**Computed formation energy, density and mean nearest-neighbour distance for crystals that contain carbon**

You'll find 13 crystals that contain carbon listed below together with their formation energy, density and mean nearest-neighbour distance, each calculated with PBEsol using GPAW 26.7.0.

| crystal | structure | formation energy (eV/atom) | density (g/cm³) | mean nearest-neighbour distance (Å) |
|---|---|---|---|---|
| Si6C5 | C2/m | 0.56 | 3.69 | 2.0184 |
| Ge3C | Cm | 0.52 | 5.61 | 2.1084 |
| Si3Ge3C2 | P3m1 | 0.44 | 4.47 | 2.0963 |
| MgGaHC | P4/mmm | 0.40 | 4.17 | 2.1916 |
| Si6GeC3 | Cm | 0.28 | 3.25 | 1.8992 |
| HfSi5SnC5 | P3m1 | 0.13 | 5.32 | 1.9686 |
| Si14GeC | P-42m | 0.08 | 2.64 | 2.2254 |
| Nb3Si3C5 | Cm | 0.02 | 6.07 | 1.9341 |
| NbVC2 | P-6 | 0.01 | 6.31 | 2.0373 |
| Zr3Al2W3C4 | P3m1 | -0.48 | 9.53 | 2.2789 |
| Ta5AlC6 | P-3m1 | -0.51 | 12.88 | 2.2048 |
| Ta5WC6 | C2/m | -0.53 | 14.82 | 2.2068 |
| ZrHfC2 | I4_1/amd | -0.97 | 9.76 | 2.3140 |

If you compare two crystals, the one with the higher formation energy usually has the lower density. The trend breaks down for Ge3C and Si14GeC. Although Ge3C has the higher formation energy of the two (0.52 eV/atom and 0.08 eV/atom), its density is higher than that of Si14GeC (5.61 g/cm³ and 2.64 g/cm³). The density is highest for Ta5WC6, at 14.82 g/cm³, and lowest for Si14GeC, at 2.64 g/cm³.